r2SCAN calculations in the unnamed code supply the Drude plasma energy, elastic constant C33 and Poisson's ratio for the 7 crystals that contain nickel of this table.

```
crystal	structure	Drude plasma energy (eV)	C33 (GPa)	Poisson's ratio
NiAgIr2	P4/mmm	6.700	288.55	0.341
NiAgSn2	P-3m1	6.453	135.53	0.316
AlNiCu	P3m1	6.052	308.78	0.326
NiTe	NiAs type	5.784	151.80	0.353
Al3CoNiPt	P4mm	5.111	235.65	0.314
TaNi3	I4/mmm	4.334	355.56	0.315
Mg2Ni3B	R-3m	4.055	285.26	0.269
```

Crystals with a higher Drude plasma energy tend to have a higher Poisson's ratio, though not in every case. One exception is NiAgSn2. It has a higher Drude plasma energy than NiTe, 6.453 eV against 5.784 eV, but a lower Poisson's ratio, 0.316 against 0.353. The Drude plasma energy ranges from 4.055 eV for Mg2Ni3B to 6.700 eV for NiAgIr2.